# Table of density, effective electron mass, band gap and mean nearest-neighbour distance for crystals that contain boron

The table lists density, effective electron mass, band gap and mean nearest-neighbour distance for 11 crystals that contain boron, calculated with r2SCAN+D3(BJ) in VASP 6.6.1.

```
crystal    structure  density (g/cm³)  electron mass (mₑ)  band gap (eV)  mean nearest-neighbour distance (Å)
ScB6N7          Fmm2             2.66                 0.7          2.087                                 1.47
AlBAsN          Amm2             3.27                 0.5          1.643                                 1.66
AlB6N7          Fmm2             2.40                 0.5          3.724                                 1.46
LiGeBO4          I-4             3.68                 0.6          5.333                                 1.59
InB3As2N2       Imm2             4.29                 0.7          0.636                                 1.78
InBPN          P-6m2             4.09                 0.3          0.438                                 1.97
ScBN2             R3             2.99                 0.5          0.980                                 1.61
B2PN            Amm2             2.22                 0.5          1.160                                 1.58
AlB3N4         P-6m2             2.24                 0.8          3.011                                 1.56
B3PN2           Amm2             2.26                 0.3          1.030                                 1.56
GaB7P8          Pmm2             2.38                 0.3          0.323                                 1.88
```

The band gap of LiGeBO4, 5.333 eV, is the largest in the table. That of GaB7P8, 0.323 eV, is the smallest. On the whole, band gap runs against mean nearest-neighbour distance: the larger the mean nearest-neighbour distance, the smaller the band gap, with exceptions.

One exception: the mean nearest-neighbour distance of LiGeBO4 is larger than that of ScB6N7, 1.59 Å against 1.47 Å, yet its band gap, 5.333 eV, is larger than 2.087 eV. AlBAsN is another exception: its mean nearest-neighbour distance is larger than that of B3PN2 (1.66 Å against 1.56 Å), yet its band gap is larger (1.643 eV against 1.030 eV). With mean nearest-neighbour distance at 1.59 Å for LiGeBO4 and 1.61 Å for ScBN2, band gap still separates them: 5.333 eV and 0.980 eV.